This page collects calculated ionisation energy and minimum direct gap for 11 films with (100) faces. The calculations used PBEsol+D3 as implemented in SIESTA 5.4.2. Before these calculations, all structures had been relaxed with PBEsol.

\begin{tabular}{lrrrr}
\hline
crystal & crystal structure & film & ionisation energy (eV) & minimum direct gap (eV) \\
\hline
AlGaInSb3(100) & Imm2 & 11.1 Å & 4.5 & 0.675 \\
CuBiS2(100) & Pnma & 15.4 Å & 4.5 & 0.599 \\
NaLiAl2Se4(100) & C222\_1 & 9.1 Å & 4.7 & 1.271 \\
AlGaAg2As2I2(100) & C2 & 15.3 Å & 4.8 & 0.873 \\
AlB2N3(100) & I-4m2 & 6.8 Å & 5.4 & 1.404 \\
Cd5Te3Se2(100) & I-4m2 & 9.0 Å & 5.4 & 1.428 \\
ZnCd2SeS2(100) & I-4m2 & 8.1 Å & 5.8 & 1.742 \\
Na2MgCl4(100) & Pbam & 6.9 Å & 6.7 & 4.347 \\
GaInO3(100) & C2/m & 12.7 Å & 6.7 & 1.760 \\
Si2GeN4(100) & P2\_1/m & 13.5 Å & 6.9 & 1.678 \\
CaCdF4(100) & C2/m & 12.5 Å & 7.9 & 4.418 \\
\hline
\end{tabular}

The minimum direct gap and the ionisation energy tend to rise together: where the minimum direct gap is larger, the ionisation energy is usually higher. The tendency does not hold for Na2MgCl4(100) and Si2GeN4(100). With a minimum direct gap of 4.347 eV against 1.678 eV, Na2MgCl4(100) still has an ionisation energy of 6.7 eV, which is lower than the 6.9 eV of Si2GeN4(100). Across the table the minimum direct gap ranges from 0.599 eV for CuBiS2(100) to 4.418 eV for CaCdF4(100). The mean minimum direct gap is 1.056 eV for the 4 crystals that contain aluminium and 2.282 eV for all others.